## Crystals that contain oxygen: mean nearest-neighbour distance and maximum zone-centre phonon frequency without LO shift

The mean nearest-neighbour distance and maximum zone-centre phonon frequency without LO shift given here for 9 crystals that contain oxygen are calculated values (MACE-MPA-0+D3(BJ), MACE).

```
crystal                mean nearest-neighbour distance (Å)  max. phonon at Γ, no LO shift (cm⁻¹)
NaTeHO4 (P2_1/c)                                     1.634                                2594.7
Zr2Hf4SiGeO16 (P-4m2)                                1.874                                 930.1
Nb2PbAs2O9 (I4/mmm)                                  2.016                                 886.7
ScTa2AgO7 (P4/mmm)                                   2.077                                 875.6
HfAl2PbO6 (R32)                                      1.983                                 771.8
ZrHf3O8 (P-43m)                                      2.107                                 709.2
Y2ZrHgO6 (P2_1/c)                                    2.119                                 671.4
Gd2SeO2 (I4/mmm)                                     2.451                                 512.1
Bi4Te3O3 (R3m)                                       2.695                                 316.8
```

The mean nearest-neighbour distance tends to decrease as the maximum zone-centre phonon frequency without LO shift increases: crystals whose maximum zone-centre phonon frequency without LO shift is higher mostly have a smaller mean nearest-neighbour distance. Nb2PbAs2O9 and HfAl2PbO6 do not follow this trend. Nb2PbAs2O9 has the higher maximum zone-centre phonon frequency without LO shift (886.7 cm⁻¹ against 771.8 cm⁻¹), but its mean nearest-neighbour distance is larger (2.016 Å against 1.983 Å). Of the crystals in the table, Bi4Te3O3 has the largest mean nearest-neighbour distance (2.695 Å) and NaTeHO4 the smallest mean nearest-neighbour distance (1.634 Å). It cannot be concluded from these calculations that all of the crystals can be made. Some have not been realized outside computation.